Crystals of space group P3m1 that contain silicon: elastic constant C11, shear modulus and elastic constant C12 from calculation

The table below lists the elastic constant C11, shear modulus and elastic constant C12 of 13 crystals of space group P3m1 that contain silicon, all calculated with MACE-MPA-0 in MACE.

\begin{tabular}{lrrr}
\hline
crystal & C11 (GPa) & shear modulus (GPa) & C12 (GPa) \\
\hline
TaSiN2 & 406.2 & 88.71 & 193.8 \\
Co2NiSi2 & 311.8 & 69.93 & 176.0 \\
HfMo2SiC2 & 329.6 & 84.03 & 144.8 \\
CoNiIrSi6 & 229.1 & 44.43 & 138.8 \\
Si5SnC6 & 389.4 & 131.25 & 116.3 \\
Si3PbC4 & 333.3 & 97.76 & 106.2 \\
PtSi5SnC5 & 282.2 & 91.53 & 98.8 \\
Si2PbC3 & 322.2 & 89.32 & 90.8 \\
Si7Sn5 & 100.5 & 26.60 & 52.8 \\
Si3Sn & 110.8 & 31.96 & 51.5 \\
Si8Ge3Sn & 129.3 & 41.03 & 51.0 \\
Si4GeSn & 122.9 & 34.91 & 48.7 \\
BaAlCdSi2 & 73.4 & 21.21 & 25.9 \\
\hline
\end{tabular}

Moving to entries with a higher shear modulus, one usually finds that the elastic constant C11 is higher as well. Compared with HfMo2SiC2, PtSi5SnC5 has a higher shear modulus (91.53 GPa vs. 84.03 GPa) and still a lower elastic constant C11 (282.2 GPa vs. 329.6 GPa), contrary to the trend.

A further counterexample is given by Si3PbC4 relative to TaSiN2. Here the higher shear modulus belongs to Si3PbC4 (97.76 GPa vs. 88.71 GPa), and yet Si3PbC4 has a lower elastic constant C11, 333.3 GPa as opposed to 406.2 GPa. Among these crystals, Si5SnC6 has the highest shear modulus, 131.25 GPa, and BaAlCdSi2 the lowest shear modulus, 21.21 GPa. The 5 crystals that contain carbon have a mean shear modulus of 98.78 GPa, compared with 44.85 GPa for the rest.